Using SevenNet 0.13.0 with SevenNet-0, we computed elastic constant C44 and bulk modulus for 12 crystals that contain tin. The values follow.

| crystal | structure | C44 (GPa) | bulk modulus (GPa) |
|---|---|---|---|
| MnRuSn4 | I422 | 7.42 | 71.86 |
| SnPb3Se4 | P4/mmm | 9.50 | 41.61 |
| SrSn3Te4 | Pm-3m | 10.19 | 37.62 |
| CuAgHgSnTe4 | I-4 | 11.68 | 40.37 |
| NiAu2Sn3 | R-3c | 12.42 | 81.03 |
| CoNi2Sn6 | I4/mmm | 15.84 | 83.03 |
| CdSn2Te2Se | P3m1 | 20.44 | 43.10 |
| HfNiSn | half-Heusler | 27.74 | 125.74 |
| SnPb4Se3S2 | R-3m | 33.21 | 45.72 |
| Si5Ge2SnC4 | P3m1 | 42.68 | 118.05 |
| Ba4ZrSn3O12 | Im-3m | 82.50 | 142.18 |
| SiGe4SnN8 | R3m | 106.79 | 215.85 |

Broadly, a crystal with a higher elastic constant C44 also has a higher bulk modulus. One case against the tendency is CuAgHgSnTe4 versus MnRuSn4: elastic constant C44 11.68 GPa against 7.42 GPa, but bulk modulus 40.37 GPa against 71.86 GPa, so the bulk modulus of CuAgHgSnTe4 is lower.